# The band gaps of crystals that contain sodium

Using SIESTA 5.4.2 and PBE, we calculated the band gaps for 7 crystals that contain sodium, and the table shows the results. The atomic positions and cell shapes come from an earlier relaxation with PBEsol. The mean atomic mass is not a calculated result. It follows directly from each crystal's formula.

\begin{tabular}{lrrr}
\hline
crystal & structure & mean atomic mass (u) & band gap (eV) \\
\hline
NaPH4O5 & P2\_1/m & 12.54 & 5.550 \\
Na2CaZrO4 & C2/m & 30.16 & 3.625 \\
Na2PbO2 & P2\_12\_12\_1 & 57.04 & 2.218 \\
NaLi3S6 & Cm & 23.62 & 0.921 \\
NaLiMn2O4 & Pmm2 & 25.48 & 0.393 \\
Na2ZnPt & P4/mmm & 76.61 & 0.000 \\
NaTl & Fd-3m & 113.69 & 0.000 \\
\hline
\end{tabular}

Among the 4 crystals that contain oxygen, the mean band gap is 2.946 eV. The remaining crystals average 0.307 eV. Look down the table and a trend appears: crystals whose mean atomic mass is higher usually have a band gap that is smaller. The trend does not hold for Na2CaZrO4 and NaLi3S6. With 30.16 u against 23.62 u, Na2CaZrO4 is the one whose mean atomic mass is higher, but its band gap is larger (3.625 eV against 0.921 eV).

With PBE, calculated band gaps are usually lower than the measured ones. Calculations like these cannot tell us whether all of these crystals can actually be made, and some of them exist only on paper.